Below are 18 crystals that contain molybdenum with their elastic constant C13, longitudinal speed of sound and elastic constant C33. I computed every value in UPET at the PET-OMat-S level.

| crystal | structure | C13 (GPa) | longitudinal speed of sound (km/s) | C33 (GPa) |
|---|---|---|---|---|
| W2Mo2Si7Ge | P4mm | 98 | 7.011 | 444.9 |
| Al5RhMo2 | P4/mmm | 100 | 6.403 | 247.2 |
| NbMo3 | P4/mmm | 146 | 6.033 | 400.0 |
| Ta2ReMoP4 | P3m1 | 146 | 5.923 | 482.0 |
| Ru4Mo3 | R-3m | 163 | 6.021 | 485.4 |
| Ta2Mo | P-3m1 | 169 | 4.444 | 261.3 |
| TiMo3 | Fm-3m | 184 | 5.722 | 274.9 |
| TaMo2 | CdI2 type | 184 | 5.275 | 309.3 |
| TiMo2N3 | P-6m2 | 190 | 8.393 | 628.4 |
| Co5Mo3 | R32 | 196 | 5.552 | 257.9 |
| WMoC | P3m1 | 199 | 6.027 | 493.8 |
| TiMoN2 | P312 | 200 | 8.671 | 656.7 |
| Nb2Ru9Mo | P4/mmm | 211 | 6.148 | 361.9 |
| Pt4Mo | I4/m | 214 | 4.560 | 354.6 |
| CrMoCN | P3m1 | 227 | 8.550 | 697.8 |
| MoN | NiAs type | 233 | 7.445 | 522.6 |
| AlMo2N3 | R32 | 245 | 7.754 | 547.0 |
| HfMo2N3 | P-3m1 | 250 | 6.277 | 373.6 |

Of all the crystals here, CrMoCN has the highest elastic constant C33 (697.8 GPa) and Al5RhMo2 the lowest elastic constant C33 (247.2 GPa). On the whole, a higher longitudinal speed of sound goes with a higher elastic constant C33 in this table. This does not hold for Al5RhMo2 and Ta2ReMoP4: Al5RhMo2 has the higher longitudinal speed of sound of the two, 6.403 km/s against 5.923 km/s, and still the lower elastic constant C33, 247.2 GPa against 482.0 GPa. HfMo2N3 is a further exception when compared with Ru4Mo3. Its longitudinal speed of sound of 6.277 km/s is higher than the 6.021 km/s of Ru4Mo3, and still its elastic constant C33 of 373.6 GPa is lower than the 485.4 GPa of Ru4Mo3. I split the table into the 6 crystals that contain nitrogen and the others. The mean elastic constant C33 is 571.0 GPa for the first group and 364.4 GPa for the second.